So far I have finished 7 crystals that contain bromine. The table shows their volume per atom, band gap and shear modulus, all calculated with PBE in GPAW.

| crystal | volume per atom (Å³) | band gap (eV) | shear modulus (GPa) |
|---|---|---|---|
| NaBr (P6_3/mmc) | 33.30 | 3.986 | 4 |
| Cs3IBr2 (P-6m2) | 53.62 | 3.716 | 4 |
| Cu2IBr (Pmc2_1) | 26.09 | 0.763 | 13 |
| RbGeBr3 (cubic perovskite) | 34.45 | 0.649 | 12 |
| Cs2InAgBr6 (Fm-3m) | 35.23 | 0.219 | 4 |
| RbHgBr3 (cubic perovskite) | 36.06 | 0.000 | 8 |
| Sc2PBr3 (P4/mmm) | 25.60 | 0.000 | 32 |

On the whole, a lower shear modulus is mostly found in the crystals whose volume per atom is larger. The trend does not hold for RbHgBr3 and NaBr. Although the volume per atom of RbHgBr3 is larger (36.06 Å³ compared with 33.30 Å³), its shear modulus of 8 GPa is higher than the 4 GPa of NaBr.